### The density of states near the Fermi level, mean nearest-neighbour distance and band gap of crystals that contain sulfur

Calculations with PBEsol in the unnamed plane-wave code yield the density of states near the Fermi level, mean nearest-neighbour distance and band gap for 9 crystals that contain sulfur. These values make up the table.

```
crystal,structure,DOS within 0.2 eV of the Fermi level (states/eV per atom),mean nearest-neighbour distance (Å),band gap (eV)
FeS,NiAs type,1.047,2.2718,0.00
Sc3S2,R-3m,0.956,2.5490,0.00
CrS,NiAs type,0.745,2.3735,0.00
TaVS5,I4mm,0.579,2.2104,0.00
LiTiS2,P-3m1,0.484,2.4648,0.00
Pt4GeS5,R-3m,0.446,2.4886,0.00
YCrAsS,P4/nmm,0.259,2.5513,0.00
CuGeSN,P6_3mc,0.185,1.8306,0.00
Cd2SO,P4/mmm,0.013,2.5010,0.00
```

No clear trend links the mean nearest-neighbour distance to the density of states near the Fermi level here. Of all crystals in the table, YCrAsS has the largest mean nearest-neighbour distance, at 2.5513 Å. The smallest mean nearest-neighbour distance belongs to CuGeSN, at 1.8306 Å.